This table gives the change in volume per atom and distance to the site's neighbours of 10 point defects in crystals that contain selenium. All values were calculated with PBE using VASP 6.6.1.

<table>
<tr><th>crystal</th><th>crystal structure</th><th>defect</th><th>change in volume (%)</th><th>mean distance to neighbours (Å)</th></tr>
<tr><td>ZnGa2Se4</td><td>I-4</td><td>Al-doped, +3% biaxial strain in the (001) plane, cell of 35 atoms</td><td>0.641</td><td>2.4565</td></tr>
<tr><td>FeSe</td><td>NiAs type</td><td>25% As</td><td>-2.209</td><td>2.4968</td></tr>
<tr><td>Hg4Te3Se</td><td>P-43m</td><td>In-doped, cell of 32 atoms</td><td>0.668</td><td>2.8319</td></tr>
<tr><td>CuSe2</td><td>Pa-3</td><td>6.25% S</td><td>-1.088</td><td>2.4427</td></tr>
<tr><td>Sn4PbSe5</td><td>I4/mmm</td><td>25% Cu</td><td>-3.058</td><td>2.9420</td></tr>
<tr><td>SnPbSeS</td><td>Pmm2</td><td>Cl-doped, cell of 32 atoms</td><td>0.449</td><td>3.1398</td></tr>
<tr><td>AlAgSeS</td><td>R3m</td><td>25% Zn, +3% biaxial strain in the (0001) plane</td><td>0.309</td><td>2.2590</td></tr>
<tr><td>MgPb2SeS2</td><td>Immm</td><td>Al-doped, cell of 30 atoms</td><td>-0.857</td><td>2.5874</td></tr>
<tr><td>Zn3Cd2SeS4</td><td>R3m</td><td>Br-doped, cell of 30 atoms</td><td>3.447</td><td>2.7545</td></tr>
<tr><td>CdHg3Te2Se2</td><td>Cmm2</td><td>Sb-doped, cell of 32 atoms</td><td>-0.287</td><td>2.7667</td></tr>
</table>

The change in volume per atom ranges from -3.058 % for Sn4PbSe5 with 25% Cu to 3.447 % for Br-doped Zn3Cd2SeS4. For these crystals, knowing the change in volume per atom says little about the distance to the site's neighbours. Separating the 4 crystals that contain sulfur from the rest gives mean changes in volume per atom of 0.837 % and -0.889 %, respectively.